### Data set: effective hole mass and band gap of crystals of space group Cc

For 7 crystals of space group Cc, we report the effective hole mass and band gap as obtained from calculations with mBJ, run in VASP. The crystal structures used here had already been relaxed with PBEsol before these calculations were run. The mean atomic mass is included for reference and comes from the formula, not from the calculations.

```
crystal  mean atomic mass (u)  hole mass (mₑ)  band gap (eV)
Al3As2P                 43.63             0.4          2.212
InAgSeS                 83.43             0.5          1.181
BiSbSe3                113.53             0.6          0.589
GaAgSeS                 72.16             0.6          1.816
Zn4SiS6                 43.81             0.8          3.115
AlAgSeS                 61.47             0.9          2.622
SrGa2O4                 41.58             2.0          5.180
```

In general, the effective hole mass follows the band gap: where the band gap is larger, the effective hole mass is usually larger too. One departure from this trend is Al3As2P: its band gap of 2.212 eV is larger than that of BiSbSe3 (0.589 eV), yet its effective hole mass, 0.4 mₑ, is smaller than the 0.6 mₑ of BiSbSe3.

These results do not establish that all of the crystals can be made. Some of them exist only on paper.